Formation energy, mean nearest-neighbour distance and lattice parameter c of crystals of space group I-42d that contain arsenic

The table holds calculated formation energy, mean nearest-neighbour distance and lattice parameter c of 6 crystals of space group I-42d that contain arsenic. Method: PET-MAD-S 1.6+D3(BJ). Program: UPET.

```
crystal,formation energy (eV/atom),mean nearest-neighbour distance (Å),c (Å)
CdSnAs2,-0.185,2.62,11.9345
SrSiAs2,-0.776,2.53,7.9893
CdGeAs2,-0.138,2.48,11.2095
CaSiAs2,-0.712,2.48,8.1716
CdSiAs2,-0.194,2.42,10.8910
MgSiAs2,-0.411,2.41,10.5883
```

A larger lattice parameter c mostly goes with a higher formation energy. CdSnAs2 does not follow this. Its lattice parameter c is larger than that of CdGeAs2, 11.9345 Å against 11.2095 Å. Yet its formation energy is lower: -0.185 eV/atom against -0.138 eV/atom. Going down the group, the lattice parameter c rises steadily: CdSiAs2 10.8910 Å, CdGeAs2 11.2095 Å, CdSnAs2 11.9345 Å. The lattice parameter c is largest for CdSnAs2 (11.9345 Å) and smallest for SrSiAs2 (7.9893 Å). The mean lattice parameter c is 11.3450 Å for the 3 crystals that contain cadmium. It is 8.9164 Å for the rest.